Computed values of the effective electron mass, transverse speed of sound and longitudinal speed of sound are given for 6 crystals that contain phosphorus. We used HISS within the unnamed code.

```
crystal,structure,electron mass (mₑ),transverse speed of sound (km/s),longitudinal speed of sound (km/s)
Zn3In3As2PTe3,Cm,0.09,2.35,4.26
Zn3In3AsP2Te3,Cm,0.10,2.41,4.37
Na3P,ReO3 type,0.27,2.66,4.89
AlB3As2P2,Fmm2,0.31,5.36,8.60
B4AsP3,Cm,0.32,6.93,10.58
Al3BAs2P2,Fmm2,0.32,4.42,7.53
```

We observe a positive trend between the transverse speed of sound and the effective electron mass. Exceptions may occur. The trend does not hold for AlB3As2P2 and Al3BAs2P2. AlB3As2P2 has a transverse speed of sound of 5.36 km/s, which is higher than the 4.42 km/s of Al3BAs2P2. Its effective electron mass of 0.31 mₑ is still smaller than the 0.32 mₑ of Al3BAs2P2. The 3 crystals that contain boron have a mean effective electron mass of 0.32 mₑ. The remaining crystals average 0.15 mₑ.